I have now computed defect formation energy and maximum gap near the Fermi level for 6 point defects in crystals that contain tantalum with PBEsol, running VASP, and the results are collected in the following table.

\begin{tabular}{lrrrr}
\hline
crystal & crystal structure & defect & defect formation energy (eV) & max. gap near the Fermi level (eV) \\
\hline
K3Ta2NbO9 & P4/mmm & K vacancy (site 2 of 2), cell of 29 atoms & 4.4 & 1.50 \\
Ta2O5 & C2/c & O vacancy (site 3 of 3), cell of 27 atoms & 2.4 & 2.05 \\
MgTaNbO6 & P4\_2nm & Ta-on-Nb antisite, cell of 36 atoms & -0.6 & 2.56 \\
Lu2TaNbO8 & P2 & Nb-on-Lu antisite (site 2 of 2), cell of 24 atoms & 4.9 & 2.88 \\
YTaO4 & I-4m2 & O vacancy (next to 2 Ta), cell of 29 atoms & 6.3 & 2.91 \\
TaAlO4 & P2/c & Ta vacancy, cell of 23 atoms & 17.2 & 3.12 \\
\hline
\end{tabular}

Of the crystals in the table, the Ta vacancy in TaAlO4 has the largest maximum gap near the Fermi level (3.12 eV) and the K vacancy in K3Ta2NbO9 the smallest maximum gap near the Fermi level (1.50 eV). I see a general tendency for a larger maximum gap near the Fermi level to go with a higher defect formation energy. The trend does not hold for the Ta-on-Nb antisite in MgTaNbO6 and the K vacancy in K3Ta2NbO9. Although the maximum gap near the Fermi level of the Ta-on-Nb antisite in MgTaNbO6 is larger (2.56 eV compared with 1.50 eV), its defect formation energy of −0.6 eV is lower than the 4.4 eV of the K vacancy in K3Ta2NbO9. The defect energies are for atoms exchanged with the pure elements, and all defects are neutral.